### A table of band gaps for crystals that contain nitrogen

Here we summarize RPBE calculations in Elk 10.4.9 of the band gaps for 8 crystals that contain nitrogen. Structure relaxation had been done separately, with LDA. The column with the mean atomic mass needs no calculation, since it follows from the formula.

| crystal | band gap (eV) | mean atomic mass (u) |
|---|---|---|
| GaAlN2 (P-4m2) | 3.044 | 31 |
| GaN (wurtzite) | 2.165 | 42 |
| GaN (NiAs type) | 1.584 | 42 |
| GaN (zinc blende) | 1.980 | 42 |
| GaN (rock salt) | 0.881 | 42 |
| GaInN2 (P-4m2) | 0.495 | 53 |
| ZrMo2N3 (P6_322) | 0.000 | 54 |
| GaSbN2 (P-4m2) | 0.000 | 55 |

The band gap and the mean atomic mass tend to move in opposite directions, so a larger band gap usually comes with a lower mean atomic mass.